The minimum direct gaps given here for 9 crystals of space group P6_3/mmc are results of r2SCAN0 calculations run in VASP 6.6.1. Structure relaxation had been done separately with PBEsol. The mean atomic mass is fixed by the formula of each crystal.

| crystal | minimum direct gap (eV) | mean atomic mass (u) |
|---|---|---|
| GaCuO2 | 4.8 | 41.32 |
| KBr | 6.4 | 59.50 |
| AlAgO2 | 5.2 | 41.71 |
| GaAgO2 | 4.6 | 52.40 |
| CaTe | 4.1 | 83.84 |
| ScN | 3.3 | 29.48 |
| InAgO2 | 3.6 | 63.67 |
| CoAgO2 | 5.0 | 49.70 |
| ScInO3 | 5.1 | 41.55 |

No clear trend links the minimum direct gap to the mean atomic mass here. Along the series AlAgO2 5.2 eV, GaAgO2 4.6 eV, InAgO2 3.6 eV, each step down the group lowers the minimum direct gap.